Mean nearest-neighbour distance and surface energy of films with (11-20) faces that contain sulfur

For each of 10 films with (11-20) faces that contain sulfur, the table shows the mean nearest-neighbour distance and surface energy. These figures were computed with PET-OMat-S+D3(BJ), using UPET.

| crystal | crystal structure | film | mean nearest-neighbour distance (Å) | surface energy (J/m²) |
|---|---|---|---|---|
| Ba2SO(11-20) | R-3m | 4.1 Å | 2.595 | 0.490 |
| AgBiS2(11-20) | R-3m | 4.1 Å | 2.415 | 0.306 |
| ZnS(11-20) | wurtzite | 5.8 Å | 2.283 | 0.654 |
| RbGdS2(11-20) | R-3m | 4.1 Å | 2.796 | 0.643 |
| Cd3TeSeS(11-20) | P3m1 | 4.3 Å | 2.578 | 0.354 |
| Cd4HgS5(11-20) | R3m | 8.4 Å | 2.492 | 0.503 |
| Zn4SeS3(11-20) | P3m1 | 9.6 Å | 2.312 | 0.576 |
| Be2CdHgS4(11-20) | P3m1 | 7.5 Å | 2.213 | 0.269 |
| CdZnS2(11-20) | P3m1 | 3.9 Å | 2.349 | 0.462 |
| CdHgS2(11-20) | P3m1 | 4.2 Å | 2.474 | 0.375 |

The surface energy is highest for ZnS(11-20), at 0.654 J/m², and lowest for Be2CdHgS4(11-20), at 0.269 J/m². The mean nearest-neighbour distance and the surface energy show no clear relation in this table. The mean surface energy is 0.564 J/m² for the 3 crystals that contain zinc and 0.420 J/m² for all others.